Table of defect formation energy, density of states near the Fermi level and maximum shift of a host atom for point defects in crystals that contain aluminium

This table contains calculated values of the defect formation energy, density of states near the Fermi level and maximum shift of a host atom for 12 point defects in crystals that contain aluminium. The calculations were made with r2SCAN in the unnamed plane-wave code.

```
crystal     crystal structure                                                                      defect  defect formation energy (eV)  DOS within 0.4 eV of the Fermi level (states/eV per atom)  max. shift of a host atom (Å)
Al5GaAs3N3               P3m1                                   N vacancy (site 2 of 3), cell of 47 atoms                          3.56                                                       0.13                           0.58
TiNbAl12W2             I4/mmm             Al vacancy (next to 8 Al, 1 Nb, 1 Ti and 2 W), cell of 31 atoms                          1.87                                                       0.25                           0.13
CaAl8Au4Si               P4mm                           Au-on-Al antisite (site 1 of 4), cell of 28 atoms                         −0.09                                                       0.27                           0.10
ScAl3              Cu3Au type                                                Sc vacancy, cell of 31 atoms                          2.61                                                       0.32                           0.07
AlNi                     R-3m  H interstitial, +1.6% biaxial strain in the (0001) plane, cell of 33 atoms                          0.23                                                       0.42                           0.08
Al3In                  I4/mmm                                  Al vacancy (site 1 of 2), cell of 35 atoms                          0.17                                                       0.42                           0.22
Ti4Al2WC3                 R3m                        Al vacancy (next to 6 Al and 6 Ti), cell of 39 atoms                          3.19                                                       0.42                           0.03
V3Al2WC2                 P3m1                                                 W vacancy, cell of 31 atoms                          1.82                                                       0.50                           0.08
Hf6Al2CN                 C2/m                          Hf vacancy (next to 1 C and 1 N), cell of 29 atoms                          4.18                                                       0.53                           0.11
LiAlNi4Se8              F-43m                                                Ni vacancy, cell of 27 atoms                          1.91                                                       0.62                           0.17
Sc3AlCu2               P4/mmm                                  Sc vacancy (8-fold site), cell of 23 atoms                          2.22                                                       0.64                           0.89
Ti5AlSb2               I4/mcm                                         Ti-on-Al antisite, cell of 32 atoms                          2.02                                                       0.96                           0.04
```

The maximum shift of a host atom ranges from 0.03 Å for the Al vacancy in Ti4Al2WC3 to 0.89 Å for the Sc vacancy in Sc3AlCu2. No systematic connection between the density of states near the Fermi level and the maximum shift of a host atom can be made out from the values listed. Defect energies are given for neutral defects, with atoms exchanged with the pure elements.